The table collects PBE+D3(BJ) results from GPAW for the effective hole mass and effective electron mass of 11 crystals that contain indium.

| crystal | hole mass (mₑ) | electron mass (mₑ) |
|---|---|---|
| YInSe2S (R3m) | 0.628 | 0.611 |
| InTeI (P2_1/c) | 0.533 | 0.260 |
| AlGaIn4Se3S3 (Cm) | 0.415 | 0.264 |
| GaInS2 (Pm) | 0.318 | 0.182 |
| Ga5InSe4S2 (Cm) | 0.252 | 0.128 |
| In4Se3S (Pmn2_1) | 0.161 | 0.090 |
| GaInSe2 (P-3m1) | 0.146 | 0.084 |
| Ga3In3Te2Se4 (Cm) | 0.133 | 0.079 |
| AlIn2As2P (Cm) | 0.125 | 0.055 |
| GaInTeSe (P3m1) | 0.120 | 0.068 |
| GaIn3Se4 (Pm) | 0.113 | 0.071 |

A larger effective electron mass largely goes together with a larger effective hole mass, though not for every pair of crystals. GaIn3Se4 departs from this trend: its effective electron mass is larger than that of AlIn2As2P (0.071 mₑ against 0.055 mₑ), yet its effective hole mass is smaller (0.113 mₑ against 0.125 mₑ).